**Films that contain nitrogen: band gap, ionisation energy and electron affinity**

Calculations with HSE06@PBE in GPAW give the band gap, ionisation energy and electron affinity of 15 films that contain nitrogen, collected in the table below. These values rest on structures that had already been relaxed with a different method, PBEsol.

| crystal | crystal structure | film | band gap (eV) | ionisation energy (eV) | electron affinity (eV) |
|---|---|---|---|---|---|
| Al2GaN3(010) | – | 14 Å, Al at the surface | 3.61 | 6.55 | 2.9 |
| BN(10-10) | wurtzite | 8.8 Å | 5.22 | 7.21 | 2.0 |
| Al3InN4(11-20) | P3m1 | 4.8 Å | 2.27 | 6.08 | 3.8 |
| Li4PC2N3(110) | Amm2 | 6.0 Å | 3.75 | 5.30 | 1.5 |
| AlGaInN3(010) | Cm | 14.7 Å | 2.37 | 6.06 | 3.7 |
| GaAlN2(010) | Cm | 7.9 Å | 3.51 | 6.62 | 3.1 |
| MgGeN2(100) | Pna2_1 | 11.0 Å | 2.65 | 5.75 | 3.1 |
| AlN(110) | zinc blende | 7.7 Å | 3.57 | 6.43 | 2.9 |
| HfNF(110) | half-Heusler | 5.4 Å | 4.03 | 5.71 | 1.7 |
| Na2LiN3O6(010) | Imm2 | 10.3 Å | 4.35 | 6.48 | 2.1 |
| AlGa2N3(010) | Imm2 | 4.7 Å | 2.50 | 6.24 | 3.7 |
| GaInN2(010) | Cm | 5.0 Å | 1.66 | 6.16 | 4.5 |
| InAlN2(010) | Pmc2_1 | 5.8 Å | 2.27 | 6.06 | 3.8 |
| ZnSiN2(100) | Pna2_1 | 10.5 Å | 3.48 | 6.56 | 3.1 |
| Sr2CN2Cl2(100) | C2/m | 4.8 Å | 4.60 | 6.01 | 1.4 |

BN(10-10) tops the list for ionisation energy with 7.21 eV, while Li4PC2N3(110) comes last with 5.30 eV. Set side by side, the band gaps and ionisation energies in the table do not follow each other in any obvious way.